# Calculated values: formation energy and density of crystals that contain nitrogen

The table lists the formation energy and density of 16 crystals that contain nitrogen, calculated with PET-MAD-S 1.6 in UPET.

| crystal | structure | formation energy (eV/atom) | density (g/cm³) |
|---|---|---|---|
| Al2GaN3 | Cm | -1.32 | 4.3 |
| Y2TiAlN4 | P-42m | -1.56 | 4.5 |
| YScAlN3 | C2/m | -1.70 | 4.9 |
| Al2Ga3InN6 | P3m1 | -0.85 | 5.5 |
| Ga4PN3 | P-43m | -0.43 | 5.5 |
| Sn2CN4 | Pm | 0.67 | 5.7 |
| YGa2InN4 | P3m1 | -0.66 | 5.9 |
| AlGa3In4PN7 | Pm | -0.42 | 6.0 |
| Li2AlAuN2 | Pmn2_1 | -0.50 | 6.2 |
| GaIn4BN6 | Cm | -0.27 | 6.8 |
| Zr2CN | R-3m | -1.59 | 6.9 |
| Zr2CN | P-6m2 | -1.41 | 6.9 |
| Sc2Ga3BiN6 | P3m1 | -0.61 | 7.4 |
| HfTi3N4 | P4/mmm | -1.96 | 7.7 |
| ZrMo2N3 | Cmc2_1 | -0.89 | 8.3 |
| Zr2HfCN2 | Cmcm | -1.71 | 9.0 |

The density does not follow the formation energy in any evident manner here. Sn2CN4 shows the highest formation energy in the table (0.67 eV/atom), while HfTi3N4 shows the lowest formation energy (-1.96 eV/atom).